# Computed minimum direct gap, ionisation energy and electron affinity for sheets that contain molybdenum

We calculated the minimum direct gap, ionisation energy and electron affinity of 6 sheets that contain molybdenum with LAK, running the calculations in VASP 6.6.1. The table gathers the results. The structures used here were relaxed beforehand with PBE+D3(BJ), another method.

```json
[
  {"crystal": "Mo2SeS3", "form": "2 layers", "minimum direct gap (eV)": 1.70, "ionisation energy (eV)": 5.88, "electron affinity (eV)": 4.5},
  {"crystal": "Mo2Se3S", "form": "2 layers", "minimum direct gap (eV)": 1.52, "ionisation energy (eV)": 5.59, "electron affinity (eV)": 4.2},
  {"crystal": "MoS2", "form": "turned 180°, S over S", "minimum direct gap (eV)": 1.95, "ionisation energy (eV)": 5.89, "electron affinity (eV)": 4.2},
  {"crystal": "MoSe2", "form": "5 layers", "minimum direct gap (eV)": 1.62, "ionisation energy (eV)": 5.08, "electron affinity (eV)": 4.1},
  {"crystal": "WMoS4", "form": "single layer", "minimum direct gap (eV)": 1.97, "ionisation energy (eV)": 6.04, "electron affinity (eV)": 4.1},
  {"crystal": "WMoSe4", "form": "2 layers", "minimum direct gap (eV)": 1.51, "ionisation energy (eV)": 5.17, "electron affinity (eV)": 3.8}
]
```

In this table, ionisation energy and minimum direct gap tend to move in the same direction, with a higher ionisation energy in most cases pairing with a larger minimum direct gap. Not every pair follows this rule. Mo2Se3S has a higher ionisation energy than MoSe2 (5.59 eV against 5.08 eV), yet its minimum direct gap is smaller: 1.52 eV against 1.62 eV.